### Computed values of density, band gap and mean nearest-neighbour distance for crystals that contain oxygen

For 10 crystals that contain oxygen, the density, band gap and mean nearest-neighbour distance were calculated with PBEsol+D3(BJ) using SIESTA 5.4.2. The results are collected in the following table.

| crystal | structure | density (g/cm³) | band gap (eV) | mean nearest-neighbour distance (Å) |
|---|---|---|---|---|
| Sr3PbO | Pm-3m | 6.266 | 0.0 | 2.734 |
| Ge3SnO8 | Immm | 6.253 | 0.7 | 1.918 |
| Au4SO | P-43m | 11.813 | 1.3 | 2.062 |
| MgZn3O4 | P-43m | 5.071 | 1.4 | 1.963 |
| SnSiO4 | Pmn2_1 | 5.837 | 1.7 | 1.865 |
| MgZnO2 | R-3m | 5.419 | 2.8 | 2.097 |
| Na5Li3O4 | P-43m | 2.380 | 2.9 | 2.225 |
| SrO | rock salt | 5.217 | 3.1 | 2.545 |
| MgSiO3 | Cmcm | 4.132 | 5.1 | 1.845 |
| SiO2 | rutile | 4.261 | 5.3 | 1.767 |

In most cases, a crystal with a higher density has a smaller band gap. MgZnO2 and MgZn3O4 run against this tendency. MgZnO2 has the higher density of the two (5.419 g/cm³ against 5.071 g/cm³), yet its band gap is larger (2.8 eV against 1.4 eV).

The largest band gap in the table belongs to SiO2, at 5.3 eV. The smallest belongs to Sr3PbO, at 0.0 eV. For the 3 entries that contain silicon, the band gap averages 4.0 eV. The remaining entries average 1.7 eV.